Values of band gaps for crystals of space group Cmcm

Values of band gaps are given for 8 crystals of space group Cmcm. They were obtained from LAK calculations run in VASP. All calculations use structures previously relaxed with PBE. The column of mean atomic mass is obtained directly from the composition.

```
crystal,mean atomic mass (u),band gap (eV)
LiBF4,15.6,8.7
ZrCu,77.4,0.0
CuAgAu2Sn2,133.8,0.0
MnSO4,25.2,3.1
AgBF4,32.4,3.4
FeNi2,57.7,0.0
NiCu2Sn,76.1,0.0
ZrCuAgS3,59.8,0.9
```

The 4 crystals that contain copper have a mean band gap of 0.2 eV, the remaining ones 3.8 eV. Crystals with a higher mean atomic mass tend to have a smaller band gap. The trend does not hold for AgBF4 relative to MnSO4: mean atomic mass 32.4 u against 25.2 u, band gap 3.4 eV against 3.1 eV. The crystal with the higher mean atomic mass thus has the larger band gap.